### Zinc vacancies: calculated outward shift of the neighbours, defect formation energy and maximum shift of a host atom

In this example we consider 10 zinc vacancies. For each of them the outward shift of the neighbours, defect formation energy and maximum shift of a host atom were calculated at the SevenNet-0 level using SevenNet, and the results are collected in the following table.

| crystal | crystal structure | defect | mean outward shift of neighbours (Å) | defect formation energy (eV) | max. shift of a host atom (Å) |
|---|---|---|---|---|---|
| MgZn2O3 | P3m1 | Zn vacancy (site 2 of 4), cell of 35 atoms | 0.42 | 5.279 | 0.4 |
| MgZnO2 | P3m1 | Zn vacancy (site 1 of 3), cell of 35 atoms | 0.33 | 5.515 | 0.4 |
| Mg2Zn3O5 | R3m | Zn vacancy (site 2 of 3), cell of 29 atoms | 0.29 | 5.425 | 0.3 |
| Mg2ZnCdO4 | P3m1 | Zn vacancy, cell of 31 atoms | 0.27 | 5.300 | 0.4 |
| Zn3CdSn2O8 | Pm | Zn vacancy (site 1 of 3), cell of 27 atoms | 0.10 | 4.049 | 1.8 |
| Zn2Hg2SeS3 | P3m1 | Zn vacancy (site 2 of 2), cell of 31 atoms | -0.01 | 2.904 | 0.2 |
| Zn3HgS4 | Pm | Zn vacancy (site 3 of 3), +2% biaxial strain in the (010) plane, cell of 31 atoms | -0.03 | 2.857 | 0.2 |
| Zn2SeS | Cm | Zn vacancy (site 1 of 6), cell of 35 atoms | -0.11 | 2.313 | 0.2 |
| TiZn | CsCl type | Zn vacancy, cell of 31 atoms | -0.12 | 1.500 | 0.1 |
| ZnSe | I-4m2 | Zn vacancy, −1% biaxial strain in the (001) plane, cell of 31 atoms | -0.16 | 0.868 | 0.2 |

In most cases, a crystal whose outward shift of the neighbours is larger also has a defect formation energy that is higher. The tendency does not hold for every pair. Compare the Zn vacancy in MgZn2O3 and the Zn vacancy in Mg2Zn3O5: the Zn vacancy in MgZn2O3 has the larger outward shift of the neighbours (0.42 Å against 0.29 Å), while its defect formation energy is lower (5.279 eV against 5.425 eV). Among these crystals, the outward shift of the neighbours is largest for the Zn vacancy in MgZn2O3 and smallest for the Zn vacancy in ZnSe, with values of 0.42 Å and -0.16 Å respectively. It is useful to divide the table into two groups. For the 4 crystals that contain magnesium, the mean outward shift of the neighbours is 0.33 Å. For the other crystals it is -0.06 Å.

Each defect is neutral, and its energy is taken relative to the pure elements, with which atoms are exchanged.